The table lists the electron affinity, ionisation energy and band gap of 6 single layers, calculated with r2SCAN+D3(BJ)-ATM in the unnamed code. The crystal structures were relaxed beforehand with PBE+D3(BJ), a different method from the one used for these values.

```
crystal     electron affinity (eV)  ionisation energy (eV)  band gap (eV)
Sn3Se2S4                      5.19                     6.8           1.57
Hf4PtSe2S8                    5.04                     6.1           1.09
Bi3SbTe6                      4.17                     5.4           1.22
Sb2Se3                        4.28                     5.3           1.05
BiSbTe2Se                     4.25                     5.3           1.02
As2Te3                        4.03                     4.8           0.81
```

In general, the electron affinity is larger where the ionisation energy is higher. Bi3SbTe6 departs from this tendency: its ionisation energy is higher than that of Sb2Se3 (5.4 eV against 5.3 eV), yet its electron affinity is smaller (4.17 eV against 4.28 eV). Sn3Se2S4 has the largest electron affinity in the table, 5.19 eV. The smallest value, 4.03 eV, belongs to As2Te3. The 3 crystals that contain tellurium have a mean electron affinity of 4.15 eV, the others a mean of 4.84 eV.